## Mean nearest-neighbour distance and density for a set of crystals that contain yttrium

Below are mean nearest-neighbour distance and density for 13 crystals that contain yttrium, as obtained from calculations with PBEsol in GPAW. The mean atomic mass follows directly from the composition and is not a calculation result.

\begin{tabular}{lrrrr}
\hline
crystal & structure & mean atomic mass (u) & mean nearest-neighbour distance (Å) & density (g/cm³) \\
\hline
Y2AsPO8 & I-42d & 34.3 & 1.7007 & 2.18 \\
YSc2InO6 & R32 & 39.0 & 2.0665 & 5.29 \\
YSc4AlN6 & Cm & 31.6 & 2.1626 & 4.66 \\
LuYIr6B4 & P6/mmm & 121.7 & 2.3546 & 15.41 \\
YCu2SiGe & I4mm & 63.3 & 2.4967 & 6.63 \\
YAl2Ni & Cmcm & 50.4 & 2.5315 & 4.82 \\
YIr2Si2 & I4/mmm & 105.9 & 2.5324 & 10.87 \\
YCo2Ir3 & Cmmm & 130.6 & 2.5328 & 14.26 \\
YNiPt4 & Cmmm & 154.7 & 2.6212 & 15.35 \\
Y2AgGe2 & P4/mbm & 86.2 & 2.7227 & 6.84 \\
YAuTe2 & P3m1 & 135.3 & 2.8518 & 7.19 \\
Y3TlSi & Pm-3m & 99.8 & 2.8701 & 5.56 \\
YScCu2 & P4/mmm & 65.2 & 2.8779 & 5.90 \\
\hline
\end{tabular}

Crystals with a higher density tend to have a higher mean atomic mass as well. Compared with YAuTe2, LuYIr6B4 has a higher density (15.41 g/cm³ against 7.19 g/cm³) but a lower mean atomic mass (121.7 u against 135.3 u), contrary to the tendency.

Although its atoms are heavier, YAuTe2 is less dense than LuYIr6B4. This is because its atoms take up more room, 31.23 Å³ per atom against 13.11 Å³, and the difference in volume outweighs the difference in mass. Of the crystals listed, 3 contain iridium. Their mean density is 13.51 g/cm³, against 6.44 g/cm³ for the others. LuYIr6B4 has the highest density, at 15.41 g/cm³. Y2AsPO8 has the lowest, at 2.18 g/cm³.